### Calculated values of mean nearest-neighbour distance and density for a set of crystals that contain phosphorus

This table collects 6 crystals that contain phosphorus. Their mean nearest-neighbour distance and density were calculated with the unnamed plane-wave code at the PBE+D4 level. Unlike the other columns, the mean atomic mass is worked out from the formula alone.

```
crystal     structure  mean atomic mass (u)  mean nearest-neighbour distance (Å)  density (g/cm³)
In2AsP          P-4m2                 83.88                                2.590            5.165
InP          wurtzite                 72.90                                2.549            4.737
Ba2Al4AsP3       P2_1                 55.04                                2.569            3.822
Ga2AsP          P-4m2                 61.34                                2.394            4.777
Al2AsP          P-4m2                 39.96                                2.399            3.095
Al2PN            P3m1                 24.74                                2.106            3.039
```

If you sort by mean nearest-neighbour distance, In2AsP comes out on top with 2.590 Å, while Al2PN sits at the bottom with 2.106 Å. There is a general trend in the table for the mean nearest-neighbour distance to be larger where the mean atomic mass is higher. An example that goes the other way: the mean atomic mass of InP (72.90 u) is higher than that of Ba2Al4AsP3 (55.04 u), and still InP has a smaller mean nearest-neighbour distance, 2.549 Å compared with 2.569 Å. In the series Al2AsP 2.399 Å, Ga2AsP 2.394 Å, In2AsP 2.590 Å, only one element changes, moving down its group, but the mean nearest-neighbour distance does not move in one direction throughout.